Reading a table of crystals that contain gold: elastic constant C44, Young's modulus, elastic constant C12 and density of states near the Fermi level

We begin with a table of 15 crystals that contain gold, giving the elastic constant C44, Young's modulus, elastic constant C12 and density of states near the Fermi level of each as calculated with PBEsol in the unnamed program.

| crystal | structure | C44 (GPa) | Young's modulus (GPa) | C12 (GPa) | DOS within 0.2 eV of the Fermi level (states/eV per atom) |
|---|---|---|---|---|---|
| AuPt7 | Fm-3m | 88.2 | 180.73 | 244.83 | 1.506 |
| ZnAu | CsCl type | 57.4 | 69.39 | 139.37 | 0.233 |
| CuAuSn2 | P-3m1 | 43.4 | 85.95 | 82.52 | 0.321 |
| InAu2Pd | P3m1 | 43.1 | 69.88 | 116.06 | 0.359 |
| Ca6AuSiN2 | Fm-3m | 39.9 | 99.49 | 32.89 | 0.582 |
| InNiAu2 | I-4m2 | 37.3 | 78.09 | 152.71 | 0.480 |
| InCu2Au | P3m1 | 34.5 | 69.72 | 111.13 | 0.264 |
| AgAuSn | I4/mmm | 28.3 | 68.61 | 94.10 | 0.349 |
| AuBi | NiAs type | 28.0 | 58.49 | 87.46 | 0.387 |
| CdAg2Au | P-3m1 | 27.5 | 80.04 | 109.23 | 0.281 |
| AuPb | NiAs type | 25.7 | 48.68 | 67.39 | 0.331 |
| In2Au | antifluorite | 25.0 | 60.19 | 58.56 | 0.347 |
| NiAu2Sn | P4/mmm | 22.3 | 68.90 | 141.51 | 0.646 |
| LiAu2 | CdI2 type | 20.2 | 78.93 | 128.59 | 0.253 |
| AuSi | NiAs type | 12.9 | 60.03 | 116.40 | 0.380 |

At one end of the range of densities of states near the Fermi level stands AuPt7, with 1.506 states/eV per atom. At the other end is ZnAu, with 0.233 states/eV per atom. Knowing the elastic constant C12 of a crystal in this table tells us little about its density of states near the Fermi level.